Screening of crystals of space group P4_2/mnm that contain oxygen by formation energy and elastic constant C11

This table brings together the formation energy and elastic constant C11 of 8 crystals of space group P4_2/mnm that contain oxygen. The numbers come from calculations with r2SCAN in the unnamed code. Unlike the other columns, the mean atomic mass is taken straight from the formula.

\begin{tabular}{lrrr}
\hline
crystal & formation energy (eV/atom) & C11 (GPa) & mean atomic mass (u) \\
\hline
ZnO & -1.60 & 156.9 & 40.7 \\
In2MoO6 & -1.89 & 230.7 & 46.8 \\
SnO2 & -1.87 & 254.1 & 50.2 \\
MgSb2O6 & -1.95 & 254.5 & 40.4 \\
ZrO2 & -3.69 & 259.9 & 41.1 \\
Ga2MoO6 & -2.01 & 281.4 & 36.8 \\
TiO2 & -3.32 & 291.4 & 26.6 \\
Al2MoO6 & -2.72 & 321.6 & 27.3 \\
\hline
\end{tabular}

There is a general tendency for a higher formation energy to come with a lower elastic constant C11, with some exceptions. Not every crystal fits, though. Al2MoO6 has a formation energy of -2.72 eV/atom against -3.69 eV/atom for ZrO2, but its elastic constant C11, at 321.6 GPa, is higher than the 259.9 GPa of ZrO2. Al2MoO6 stands out with the highest elastic constant C11 in the table (321.6 GPa), and ZnO has the lowest elastic constant C11 (156.9 GPa).